We calculated substitution energy, maximum gap near the Fermi level and distance to the site's neighbours for 12 indium-doped crystals. The method was HSE06 and the program was the unnamed code. The results are collected in the table below.

| crystal | crystal structure | defect | substitution energy (eV) | max. gap near the Fermi level (eV) | mean distance to neighbours (Å) |
|---|---|---|---|---|---|
| Al2Ru | Fddd | In-doped, cell of 48 atoms | 1.7 | 0.563 | 2.71 |
| SrLu2O4 | Cmcm | In-doped, cell of 28 atoms | 4.8 | 2.010 | 2.63 |
| Zn3Cd2Se4S | R3m | In-doped, cell of 40 atoms | 1.4 | 1.364 | 2.59 |
| GeS2 | I-42d | In-doped, cell of 48 atoms | 1.3 | 3.390 | 2.46 |
| Bi2SeO2 | I4/mmm | In-doped, cell of 25 atoms | -0.3 | 1.401 | 2.27 |
| Ta2O5 | C2/c | In-doped, cell of 28 atoms | 9.4 | 2.005 | 2.12 |
| Sr2SnO4 | Cmce | In-doped, cell of 28 atoms | 3.1 | 3.735 | 2.11 |
| MgGa2SiN4 | I-42m | In-doped, cell of 40 atoms | 1.5 | 3.978 | 2.11 |
| Ba2ZnAsN | P2_1/m | In-doped, cell of 40 atoms | 1.1 | 1.040 | 2.10 |
| SiGe4SnN8 | I-4 | In-doped, cell of 28 atoms | 2.3 | 1.324 | 2.10 |
| NbBr2O | – | In-doped, sheet, cell of 32 atoms | 3.0 | 1.108 | 2.09 |
| Al4C3 | R-3m | In-doped, cell of 63 atoms | 2.3 | 2.208 | 2.06 |

Put the substitution energy column next to the maximum gap near the Fermi level column and no pattern appears. In this set there is no clear link between them. The maximum gap near the Fermi level is largest for In-doped MgGa2SiN4 (3.978 eV) and smallest for In-doped Al2Ru (0.563 eV). These defect energies are for neutral defects. The atoms that are added or removed are exchanged with the pure elements.